### Manganese-doped crystals that contain ruthenium: calculated density of states near the Fermi level and maximum atomic spin moment

Table 1 gives calculated values of density of states near the Fermi level and maximum atomic spin moment for 7 manganese-doped crystals that contain ruthenium. The calculations used r2SCAN and were run in the unnamed code.

| crystal | crystal structure | defect | DOS within 0.4 eV of the Fermi level (states/eV per atom) | max. spin moment of an atom (μB) |
|---|---|---|---|---|
| PtRu2 | Immm | Mn-doped, cell of 27 atoms | 0.9 | 3.5 |
| VRu | CsCl type | Mn-doped, cell of 32 atoms | 1.0 | 3.9 |
| Al4CuRu | P4/nmm | Mn-doped, cell of 24 atoms | 0.4 | 3.3 |
| BaRu2O6 | P-31m | Mn-doped, cell of 27 atoms | 0.3 | 2.5 |
| AlRu | CsCl type | Mn-doped, cell of 32 atoms | 0.7 | 3.1 |
| LaRu4P12 | Im-3 | Mn-doped, cell of 34 atoms | 0.1 | 2.4 |
| Ba4LaRu3O12 | C2/m | Mn-doped, cell of 40 atoms | 0.2 | 2.5 |

Crystals with a higher density of states near the Fermi level tend to have a larger maximum atomic spin moment. Mn-doped AlRu runs against this tendency when compared with Mn-doped Al4CuRu. Its density of states near the Fermi level is higher, with 0.7 states/eV per atom as opposed to 0.4 states/eV per atom. Its maximum atomic spin moment, however, is smaller, with 3.1 μB as opposed to 3.3 μB. At 1.0 states/eV per atom, the density of states near the Fermi level of Mn-doped VRu is the highest in the set. At 0.1 states/eV per atom, that of Mn-doped LaRu4P12 is the lowest.